## Table of density and mean nearest-neighbour distance for crystals that contain germanium

We calculated the density and mean nearest-neighbour distance of 17 crystals that contain germanium with RPBE, using Quantum ESPRESSO 7.5, and list them in the following table. Mean atomic masses follow directly from the formulas and are not calculation results.

```
crystal,structure,density (g/cm³),mean nearest-neighbour distance (Å),mean atomic mass (u)
MgGeN2,P3m1,4.1,1.9024,31.2
ZrGeO4,I-4m2,4.8,1.9636,38.0
ZnGeN2,P3m1,5.6,1.9027,41.5
GeSnO4,I-4m2,5.5,1.9567,42.6
Si4Ge3C,P-43m,3.8,2.1748,42.8
Si5Ge3,P-43m,3.4,2.4058,44.8
SiGe,P-3m1,3.7,2.4380,50.4
SiGe,zinc blende,3.7,2.4389,50.4
NiSiGe,half-Heusler,5.9,2.4445,53.1
CdGeN2,P3m1,6.2,1.9581,53.3
WGeO4,I-4m2,6.0,1.9853,53.4
HfGeN2,P4/mmm,9.5,2.2922,69.8
SiGeSn,Pmma,4.5,2.5269,73.1
Ge3Sn4C,P-43m,5.5,2.4703,88.1
GeSn3,P3m1,5.2,2.7719,107.2
Ta4Ge3C,P-43m,9.1,2.2536,119.2
WGe,WC type,13.0,2.6008,128.2
```

GeSn3 has the largest mean nearest-neighbour distance (2.7719 Å) and MgGeN2 the smallest mean nearest-neighbour distance (1.9024 Å). In most cases, the higher the mean atomic mass, the larger the mean nearest-neighbour distance. Ta4Ge3C runs against this trend: its mean atomic mass is higher than that of NiSiGe (119.2 u against 53.1 u), yet its mean nearest-neighbour distance is smaller (2.2536 Å against 2.4445 Å). A further departure occurs for CdGeN2 and Si5Ge3: although CdGeN2 has a higher mean atomic mass (53.3 u versus 44.8 u), its mean nearest-neighbour distance (1.9581 Å) is smaller than that of Si5Ge3 (2.4058 Å). As RPBE usually gives slightly larger volumes than measured, the densities here are likely slightly too low.